We calculated the electron affinity and minimum direct gap of 8 films that contain selenium with HSE03, running the calculations in VASP. The table gathers the results. The geometry of each crystal comes from an earlier relaxation with PBEsol, a separate method.

| crystal | crystal structure | film | electron affinity (eV) | minimum direct gap (eV) |
|---|---|---|---|---|
| GeSnTeSe(11-20) | R3m | 8.3 Å | 3.92 | 0.98 |
| SnSe(110) | rock salt | 8.4 Å | 3.74 | 1.01 |
| PbSe(001) | rock salt | 9.2 Å | 3.54 | 1.08 |
| Te2Se(100) | C2 | 7.2 Å | 3.94 | 1.20 |
| Pb4SeS3(11-20) | R-3m | 8.4 Å | 3.26 | 1.74 |
| Zn5TeSe2S2(100) | Imm2 | 8.0 Å | 3.32 | 2.30 |
| AlCuSe2(110) | I-42d | 7.9 Å | 3.87 | 2.45 |
| Be3CdSeS3(11-20) | R3m | 5.4 Å | 3.80 | 2.50 |

For minimum direct gap and electron affinity, this table shows no clear relation.